## Calculated formation energy, density and volume per atom for crystals that contain sulfur

The table covers 12 crystals that contain sulfur. Its columns give the formation energy, density and volume per atom, computed with PBEsol in VASP 6.6.1. Mean atomic mass comes from the chemical formula alone. No calculation was needed for it.

```
crystal     structure  mean atomic mass (u)  formation energy (eV/atom)  density (g/cm³)  volume per atom (Å³)
HgBiS2           P3m1                118.42                     -0.0213             7.18                  27.4
CdCu3Se2S2       P3m1                 65.64                     -0.1971             5.49                  19.8
Al3Te2S         P-3m1                 61.37                     -0.2991             4.72                  21.6
Ge2SnS3          Immm                 60.02                     -0.3132             4.84                  20.6
Sn4TeSe2S          Cm                 99.06                     -0.3960             6.15                  26.7
Pb4Se3S         Pm-3m                137.22                     -0.5255             8.19                  27.8
HfMnCu2S4       I-42m                 61.09                     -0.7367             5.23                  19.4
Cs4SnTe2S2       Cmm2                107.74                     -0.8948             4.17                  42.9
MgMnS2            R3m                 35.84                     -0.9043             2.73                  21.8
MgZn3S4        Pmn2_1                 43.59                     -0.9567             3.62                  20.0
TaNbW2S5O3         Cm                 70.82                     -1.2147             7.43                  15.8
ZrSeS              C2                 67.42                     -1.4531             4.69                  23.9
```

The highest density belongs to Pb4Se3S, with 8.19 g/cm³. The lowest density belongs to MgMnS2, with 2.73 g/cm³. Compare the density with the mean atomic mass. In most cases the crystal whose density is higher also has the higher mean atomic mass. CdCu3Se2S2 is an exception. Its density is higher than that of Cs4SnTe2S2 (5.49 g/cm³ against 4.17 g/cm³). Yet its mean atomic mass is lower: 65.64 u against 107.74 u. Why is Cs4SnTe2S2 less dense than CdCu3Se2S2, despite heavier atoms? Each atom takes up 42.9 Å³, against 19.8 Å³. The extra room outweighs the extra mass. Density is mass per atom divided by volume per atom. HfMnCu2S4 and ZrSeS also break the pattern. HfMnCu2S4 has the higher density, at 5.23 g/cm³ against 4.69 g/cm³. Yet its mean atomic mass is lower: 61.09 u against 67.42 u. ZrSeS is the less dense crystal, though its atoms are heavier. That comes down to volume. Each atom occupies 23.9 Å³ in ZrSeS and 19.4 Å³ in HfMnCu2S4. Mass divided by volume per atom gives the density.